Computed electron affinity, ionisation energy and band gap of selected films with (001) faces

The table below gives the electron affinity, ionisation energy and band gap of 14 films with (001) faces, all calculated with HSE06@PBE in GPAW. The geometries were taken from an earlier relaxation with PBEsol.

| crystal | crystal structure | film | electron affinity (eV) | ionisation energy (eV) | band gap (eV) |
|---|---|---|---|---|---|
| NaF(001) | rock salt | 13.9 Å | 0.874 | 8.6 | 7.8 |
| LuNbO4(001) | P2/c | 5.2 Å | 2.594 | 8.6 | 6.0 |
| SiO2(001) | P4_32_12 | 8.8 Å | 3.918 | 9.5 | 5.5 |
| NbGaO4(001) | C2/m | 12.6 Å | 2.748 | 8.1 | 5.4 |
| CaO(001) | rock salt | 11.9 Å | 0.992 | 5.3 | 4.3 |
| SiGeN2O(001) | P2_1 | 19.2 Å | 3.195 | 7.5 | 4.3 |
| Mg5Zn2O7(001) | C2/m | 13.2 Å | 2.216 | 5.9 | 3.7 |
| KNa2SbS4(001) | I-42m | 3.9 Å | 3.463 | 7.0 | 3.5 |
| C(001) | Ia-3 | 6.7 Å, H-capped | 0.817 | 4.2 | 3.4 |
| In2O3(001) | C2/c | 7.9 Å | 4.782 | 7.6 | 2.8 |
| Ta3N5(001) | Cmcm | 15.4 Å | 2.967 | 5.4 | 2.4 |
| SiGe(001) | C2/m | 20.1 Å, H-capped | 3.547 | 4.9 | 1.4 |
| Hf3W2O10(001) | – | 8 Å, W at the surface | 2.979 | 4.3 | 1.4 |
| PtI2(001) | P2_1/c | 13.4 Å | 5.163 | 6.4 | 1.2 |

In this table the highest ionisation energy belongs to SiO2(001) (9.5 eV) and the lowest to C(001) (4.2 eV). Crystals with a higher ionisation energy tend to have a larger band gap as well, although the relation is not strict. One exception is PtI2(001): its ionisation energy of 6.4 eV is higher than the 4.2 eV of C(001), but its band gap, 1.2 eV, is smaller than that of C(001), 3.4 eV. In2O3(001) and CaO(001) also depart from the tendency: In2O3(001) has the higher ionisation energy (7.6 eV against 5.3 eV), yet its band gap of 2.8 eV is smaller than the 4.3 eV of CaO(001).